## Selenium vacancies in crystals that contain selenium: gap between filled and empty levels and outward shift of the neighbours

The table lists the gap between filled and empty levels and outward shift of the neighbours of 10 selenium vacancies in crystals that contain selenium, calculated with PBE in the unnamed plane-wave code.

```
crystal      crystal structure                                                       defect  gap between filled and empty levels (eV)  mean outward shift of neighbours (Å)
Be3CdHgSe5                Imm2                   Se vacancy (site 5 of 5), cell of 49 atoms                                     1.251                                 0.571
ZrSnSe2S2                    –                          Se vacancy, sheet, cell of 35 atoms                                     0.000                                 0.358
ZrSnSe4                      –  Se vacancy (next to 2 Sn and 1 Zr), sheet, cell of 35 atoms                                     0.000                                 0.343
Li2Se             antifluorite                                 Se vacancy, cell of 47 atoms                                     1.234                                -0.024
PbSe                 rock salt                                 Se vacancy, cell of 31 atoms                                     0.000                                -0.062
As2Se3                       –            Se vacancy (site 1 of 3), sheet, cell of 29 atoms                                     0.949                                -0.208
Cd2Hg2SeS3                 R3m                                 Se vacancy, cell of 31 atoms                                     0.470                                -0.253
Cd3Hg2Se2S3                R3m                  Se vacancy (next to 4 Cd), cell of 39 atoms                                     0.238                                -0.277
MnSe                      R-3m                                 Se vacancy, cell of 27 atoms                                     0.471                                -0.316
Ge2Se3S                     C2                   Se vacancy (site 2 of 2), cell of 47 atoms                                     1.158                                -0.373
```

The Se vacancy in Be3CdHgSe5 and the Se vacancy in Li2Se share almost the same gap between filled and empty levels (1.251 eV, 1.234 eV) and still differ clearly in outward shift of the neighbours (0.571 Å, -0.024 Å). The table shows no clear relation between the gap between filled and empty levels and the outward shift of the neighbours.